# Crystals of space group Im-3m, calculated lattice parameter a and effective electron mass

For 10 crystals of space group Im-3m, the lattice parameter a and effective electron mass below were calculated with PBE using VASP.

```
crystal       a (Å)  electron mass (mₑ)
LaY3Al4O12   7.4756               0.497
La3YAl4O12   7.5735               0.552
RbNa3Mg4F12  7.9803               0.538
Sr4ZrTi3O12  8.0024               0.605
Rb3NaMg4F12  8.1594               0.504
Ba4TiSn3O12  8.2996               0.296
CsK3Br4      8.3076               0.354
Cs3KBr4      8.6488               0.371
Cs4IBr3      8.9479               0.320
Cs4I3Br      9.2213               0.306
```

Of these crystals, Sr4ZrTi3O12 has the largest effective electron mass, at 0.605 mₑ, and Ba4TiSn3O12 the smallest effective electron mass, at 0.296 mₑ. The lattice parameter a mostly falls as the effective electron mass rises, being smaller in crystals whose effective electron mass is larger.

Against this, Sr4ZrTi3O12 has a larger effective electron mass than LaY3Al4O12 (0.605 mₑ against 0.497 mₑ) but a larger lattice parameter a (8.0024 Å against 7.4756 Å). The same reversal holds for Cs3KBr4 relative to Ba4TiSn3O12: a larger effective electron mass (0.371 mₑ against 0.296 mₑ) together with a larger lattice parameter a (8.6488 Å against 8.2996 Å). Of the crystals, 4 contain bromine. Their mean effective electron mass is 0.338 mₑ, against 0.499 mₑ for the rest.